### Crystals that contain beryllium: density and mean nearest-neighbour distance

Using PET-OMat-S in UPET 0.3.1, we obtain the density and mean nearest-neighbour distance of 7 crystals that contain beryllium. The table below lists the results. We take the mean atomic mass directly from the formula rather than from the calculations.

| crystal | density (g/cm³) | mean nearest-neighbour distance (Å) | mean atomic mass (u) |
|---|---|---|---|
| La2BeP2Te (P-6m2) | 4.105 | 2.524 | 79.4 |
| BeSe (NiAs type) | 4.893 | 2.463 | 44.0 |
| TiBe (Imma) | 3.719 | 2.333 | 28.4 |
| BeSiP2 (R3m) | 2.446 | 2.180 | 24.8 |
| BeF2 (fluorite) | 3.268 | 1.980 | 15.7 |
| La2YScBe4O10 (P1) | 5.003 | 1.766 | 33.8 |
| BeF2 (P6_222) | 2.064 | 1.563 | 15.7 |

The table shows a general tendency for the mean atomic mass to increase along with the mean nearest-neighbour distance, although not in every case. Compared with La2YScBe4O10, BeSiP2 has a larger mean nearest-neighbour distance, 2.180 Å against 1.766 Å, but a mean atomic mass that is lower, 24.8 u against 33.8 u. La2BeP2Te has the largest mean nearest-neighbour distance in the table, 2.524 Å, and BeF2 (P6_222) has the smallest, 1.563 Å.